Computed band gap and effective hole mass for crystals of space group P-4m2

For 9 crystals of space group P-4m2, the band gap and effective hole mass were calculated with LAK in VASP and are given in the table. Before these calculations, the structures were relaxed with PBEsol.

| crystal | band gap (eV) | hole mass (mₑ) |
|---|---|---|
| ZrHfGe2O8 | 3.9 | 4.454 |
| ZrSiO4 | 3.0 | 1.821 |
| Zr3GeO8 | 1.8 | 1.405 |
| ScNbO4 | 2.4 | 1.293 |
| TiSiC2 | 1.1 | 1.258 |
| CdPbSe2 | 1.2 | 0.667 |
| ZnPbTe2 | 0.4 | 0.453 |
| Zn2SeS | 2.7 | 0.380 |
| SiGe3 | 0.9 | 0.136 |

The values of band gap span from 3.9 eV for ZrHfGe2O8 down to 0.4 eV for ZnPbTe2. The band gap and the effective hole mass tend to rise together across the table. The tendency does not hold for Zn2SeS and TiSiC2. Although Zn2SeS has a larger band gap, 2.7 eV against 1.1 eV, its effective hole mass of 0.380 mₑ is smaller than the 1.258 mₑ of TiSiC2. For the 4 crystals that contain oxygen, the mean band gap is 2.8 eV, against 1.3 eV for the rest.